**Calculated values of change in volume per atom and distance to the site's neighbours for point defects in crystals that contain cadmium**

For 11 point defects in crystals that contain cadmium, the change in volume per atom and distance to the site's neighbours were calculated with PBE, using Quantum ESPRESSO. The results are collected in the following table.

<table>
<tr><th>crystal</th><th>crystal structure</th><th>defect</th><th>change in volume (%)</th><th>mean distance to neighbours (Å)</th></tr>
<tr><td>Cd4Hg2Se5S</td><td>P3m1</td><td>Bi-doped, cell of 36 atoms</td><td>1.5</td><td>2.888</td></tr>
<tr><td>ZnCdHg2Te4</td><td>Pmm2</td><td>In-doped, cell of 32 atoms</td><td>0.9</td><td>2.886</td></tr>
<tr><td>HgCdTe2</td><td>R3m</td><td>In-doped, cell of 28 atoms</td><td>0.8</td><td>2.886</td></tr>
<tr><td>Cd4Se3S</td><td>P-43m</td><td>Te-doped, cell of 32 atoms</td><td>2.1</td><td>2.836</td></tr>
<tr><td>Cd2SeS</td><td>R-3m</td><td>As-doped, cell of 28 atoms</td><td>-0.1</td><td>2.819</td></tr>
<tr><td>Cd3Hg2Te5</td><td>R3m</td><td>Sb-doped, cell of 30 atoms</td><td>-0.4</td><td>2.790</td></tr>
<tr><td>Cd3HgTe4</td><td>R3m</td><td>Se-doped, cell of 32 atoms</td><td>-1.2</td><td>2.737</td></tr>
<tr><td>MgCd5Te3S3</td><td>Pm</td><td>10% Al</td><td>0.2</td><td>2.596</td></tr>
<tr><td>CdO</td><td>P4_2/mnm</td><td>N-doped, cell of 32 atoms</td><td>-0.2</td><td>2.210</td></tr>
<tr><td>ZnCdO2</td><td>P3m1</td><td>25% N</td><td>-1.0</td><td>2.089</td></tr>
<tr><td>CdAl2O4</td><td>spinel</td><td>Ga-doped, cell of 56 atoms</td><td>-0.6</td><td>1.919</td></tr>
</table>

As a tendency, the change in volume per atom increased along with the distance to the site's neighbours across the table. This did not hold for Sb-doped Cd3Hg2Te5 and MgCd5Te3S3 with 10% Al. The distance to the site's neighbours of Sb-doped Cd3Hg2Te5 was larger (2.790 Å against 2.596 Å), while its change in volume per atom was smaller (-0.4 % against 0.2 %).